Results: effective hole mass and band gap of crystals that contain selenium

This page collects the effective hole mass and band gap of 8 crystals that contain selenium, as calculated with LDA in CP2K. The crystal structures were relaxed beforehand with rev-vdW-DF2.

\begin{tabular}{lrrr}
\hline
crystal & structure & hole mass (mₑ) & band gap (eV) \\
\hline
Sn2SeS & Pmn2\_1 & 0.235 & 0.515 \\
Ge8Te4Se3S & Pm & 0.272 & 0.310 \\
Ge8TeSe4S3 & Pm & 0.456 & 0.641 \\
ScGe2SbSe5 & P3m1 & 0.687 & 0.560 \\
MoSeS & P-6m2 & 0.806 & 0.648 \\
MoTeSe & P6\_3mc & 1.021 & 0.621 \\
MoTeSe & Pm & 1.132 & 0.709 \\
Mo4Te7Se & Pm & 1.500 & 0.641 \\
\hline
\end{tabular}

The band gap ranges from 0.310 eV for Ge8Te4Se3S up to 0.709 eV for MoTeSe (Pm). The band gap and the effective hole mass go roughly together in this table, in that a larger band gap usually comes with a larger effective hole mass. This does not hold for Ge8TeSe4S3 and MoTeSe (P6_3mc). The band gap of Ge8TeSe4S3 is larger (0.641 eV against 0.621 eV), but its effective hole mass of 0.456 mₑ is smaller than the 1.021 mₑ of MoTeSe (P6_3mc). Averaged over the 4 entries that contain molybdenum, the band gap comes to 0.655 eV, against 0.507 eV for the remaining crystals. MoSeS and Mo4Te7Se have almost the same band gap (0.648 eV and 0.641 eV), but their effective hole mass differs clearly: 0.806 mₑ against 1.500 mₑ.